The table below collects the calculated defect formation energy and density of states near the Fermi level of 7 silicon vacancies, obtained with r2SCAN in VASP 6.6.1.

```json
[
  {"crystal": "Ba5Si3", "crystal structure": "P4/ncc", "defect": "Si vacancy (next to 9 Ba), cell of 31 atoms", "defect formation energy (eV)": 1.753, "DOS within 0.4 eV of the Fermi level (states/eV per atom)": 0.56},
  {"crystal": "TiIrSi2", "crystal structure": "Pmc2_1", "defect": "Si vacancy (next to 4 Ir, 2 Si and 3 Ti), cell of 31 atoms", "defect formation energy (eV)": 0.277, "DOS within 0.4 eV of the Fermi level (states/eV per atom)": 0.55},
  {"crystal": "BaPtSi3", "crystal structure": "I4mm", "defect": "Si vacancy (5-fold site), cell of 24 atoms", "defect formation energy (eV)": 0.909, "DOS within 0.4 eV of the Fermi level (states/eV per atom)": 0.31},
  {"crystal": "Nb2Si3C5", "crystal structure": "Imm2", "defect": "Si vacancy (site 1 of 2), cell of 29 atoms", "defect formation energy (eV)": 2.562, "DOS within 0.4 eV of the Fermi level (states/eV per atom)": 0.29},
  {"crystal": "NiSi", "crystal structure": "Pnma", "defect": "Si vacancy, cell of 31 atoms", "defect formation energy (eV)": 1.770, "DOS within 0.4 eV of the Fermi level (states/eV per atom)": 0.27},
  {"crystal": "Si4GeSn3", "crystal structure": "P2", "defect": "Si vacancy (site 2 of 3), cell of 31 atoms", "defect formation energy (eV)": 1.842, "DOS within 0.4 eV of the Fermi level (states/eV per atom)": 0.18},
  {"crystal": "Si3GeSnC3", "crystal structure": "P3m1", "defect": "Si vacancy (next to 4 C), cell of 31 atoms", "defect formation energy (eV)": 4.199, "DOS within 0.4 eV of the Fermi level (states/eV per atom)": 0.16}
]
```

As a rule, the density of states near the Fermi level tends to be lower where the defect formation energy is higher. One exception is the Si vacancy in Ba5Si3: its defect formation energy is higher than that of the Si vacancy in TiIrSi2 (1.753 eV against 0.277 eV), yet its density of states near the Fermi level, 0.56 states/eV per atom, is higher than that of the Si vacancy in TiIrSi2, 0.55 states/eV per atom.

Only neutral defects are treated, and their energies are for atoms exchanged with the pure elements.